Calculations with PBEsol, run in VASP, gave the mean nearest-neighbour distance, density and maximum atomic spin moment of 12 crystals that contain iron, which are listed in the table.

```
crystal        structure  mean nearest-neighbour distance (Å)  density (g/cm³)  max. spin moment of an atom (μB)
Ta4Fe2IrOs          R-3m                                 2.68           16.748                              1.70
FeCo4Pt3          I4/mmm                                 2.59           14.601                              2.89
Ta7Fe6              R-3m                                 2.54           14.473                              1.21
Mn2FeCoNi2Pt2       P4mm                                 2.52           12.208                              3.38
Fe2NiCu4Pt          Amm2                                 2.50           10.826                              2.81
AlFeNi3Pd3         P-4m2                                 2.57            9.605                              3.08
Fe3Co2Ni7          P-4m2                                 2.45            9.109                              2.76
Fe2CoCu             Pmmm                                 2.44            8.872                              2.40
Fe3Co2Ni            P2/m                                 2.42            8.726                              2.63
Fe6CoNi           P4/mmm                                 2.42            8.530                              2.56
TaFeSe2O2           P2/m                                 2.17            7.548                              3.08
CaSc2FeO6            R-3                                 1.97            4.045                              1.71
```

Comparing the mean nearest-neighbour distance with the maximum atomic spin moment gave no clear pattern for the crystals in the table.